# Crystals of space group P4/m: lattice parameter a, elastic constant C13 and density

Listed here are 7 crystals of space group P4/m with their lattice parameter a, elastic constant C13 and density. All values were calculated with MACE-MPA-0 in MACE 0.3.16.

```
crystal,a (Å),C13 (GPa),density (g/cm³)
CaMnB4C4,5.2998,33.76,3.0
CaZrB4C4,5.3010,38.82,3.9
CaTaB4C4,5.2858,50.86,5.8
HfGe2SnO6,5.6093,98.13,6.9
Ti4NbRu5,6.9290,158.28,8.8
Co4Ni5Pd,6.6702,165.23,9.1
Co4PdPt5,7.2097,174.65,15.4
```

The elastic constant C13 ranges from 33.76 GPa for CaMnB4C4 to 174.65 GPa for Co4PdPt5. Every crystal holds the same place whether the table is sorted by density or by elastic constant C13. Taking only the 3 crystals that contain calcium, the mean elastic constant C13 comes to 41.15 GPa. The remaining crystals give 149.07 GPa.